The table below lists the formation energy and density of states near the Fermi level of 18 crystals of space group C2/m, all calculated with r2SCAN in VASP 6.6.1.

| crystal | formation energy (eV/atom) | DOS within 0.2 eV of the Fermi level (states/eV per atom) |
|---|---|---|
| AgAu3Pd2 | -0.09 | 0.31 |
| Cd4PbTe5 | -0.42 | 0.05 |
| Mg4Ni3 | -0.01 | 0.60 |
| TiTaAl2C4 | -0.27 | 0.30 |
| Ni4Pd | 0.04 | 1.29 |
| TaPt5 | -0.56 | 0.63 |
| Zn2Al5 | 0.03 | 0.35 |
| Zr2HfVN4 | -1.82 | 0.20 |
| TiNbCN | -1.27 | 0.35 |
| NaLiPd6 | -0.12 | 1.07 |
| IrTe2 | -0.36 | 0.19 |
| Zr4CuAg | -0.11 | 0.61 |
| NiCuAu2Sn4 | -0.15 | 0.33 |
| Ti2Cr2C3 | -0.54 | 0.66 |
| WMo | 0.00 | 0.46 |
| HfTiMo2Si4 | -0.38 | 0.23 |
| ZrTi3N4 | -1.94 | 0.41 |
| TaNb3P4 | -0.66 | 0.69 |

The formation energy does not follow the density of states near the Fermi level in any clear way in this set. Taking only the 3 crystals that contain nitrogen, the average formation energy is -1.68 eV/atom, compared with -0.24 eV/atom for those that do not.